### Crystals of two elements: calculated minimum optical phonon frequency, Fermi velocity and mean nearest-neighbour distance

This table summarises the minimum optical phonon frequency, Fermi velocity and mean nearest-neighbour distance of 10 crystals of two elements. Each value comes from a PBEsol calculation run in the unnamed code.

```
crystal  structure  min. optical phonon at Γ (cm⁻¹)  mean Fermi velocity (×10⁵ m/s)  mean nearest-neighbour distance (Å)
Ni3Sn        Fm-3m                            165.5                             4.8                                 2.53
W2Mo     CdI2 type                            159.6                             7.9                                 2.72
NbW2     CdI2 type                            156.4                             8.0                                 2.76
HfAg        P4/nmm                            120.7                             5.0                                 2.86
Ag3Pt       I4/mmm                            116.4                             9.0                                 2.82
MgZr3       I4/mmm                            109.7                             2.6                                 3.10
AuPd2         Immm                            105.2                             3.0                                 2.78
PtMo          Pmma                             97.4                             3.8                                 2.72
Ge3Sn         Cmmm                             45.2                            10.4                                 2.67
Ta2Ag    CdI2 type                            -29.5                             4.8                                 2.61
```

Sorting by mean nearest-neighbour distance does not bring the Fermi velocity into any recognisable order. A near-identical mean nearest-neighbour distance, 2.76 Å for NbW2 and 2.78 Å for AuPd2, does not bring a similar Fermi velocity. The values are 8.0 ×10⁵ m/s and 3.0 ×10⁵ m/s. Phonon frequencies are tabulated with imaginary frequencies shown as negative values. A structure with at least one of these is not stable in this form.